Below you will find 9 crystals that contain zirconium, together with their density of states near the Fermi level and formation energy. These numbers were calculated using GPAW and PBEsol. Only the mean atomic mass column was not calculated in this way: it is taken from the formula.

```
crystal             mean atomic mass (u)  DOS within 0.2 eV of the Fermi level (states/eV per atom)  formation energy (eV/atom)
Zr2SeC (R-3m)                       68.4                                                      0.298                       -1.25
ZrZn2Ga (P4/mmm)                    72.9                                                      0.310                       -0.47
ZrFePb (Ima2)                      118.1                                                      0.793                        0.00
ZrV2 (I4/mmm)                       64.4                                                      1.297                        0.09
Zr2AgPt (P4/mmm)                   121.3                                                      1.006                       -0.49
ZrHf2MoPb2 (Immm)                  159.8                                                      0.516                       -0.05
ZrRuSi2 (Pmc2_1)                    62.1                                                      0.473                       -0.61
ZrTa2N3 (P-3m1)                     82.5                                                      0.358                       -1.38
BaSrZr2Te6 (P-6m2)                 117.3                                                      0.425                       -1.10
```

As a rule, crystals with a higher formation energy also have a higher density of states near the Fermi level, though there are exceptions. Compare ZrZn2Ga with ZrRuSi2. Although ZrZn2Ga has the higher formation energy of the two (-0.47 eV/atom and -0.61 eV/atom), its density of states near the Fermi level of 0.310 states/eV per atom is lower than the 0.473 states/eV per atom of ZrRuSi2. The highest formation energy in this table is that of ZrV2, 0.09 eV/atom, while the lowest is that of ZrTa2N3, -1.38 eV/atom.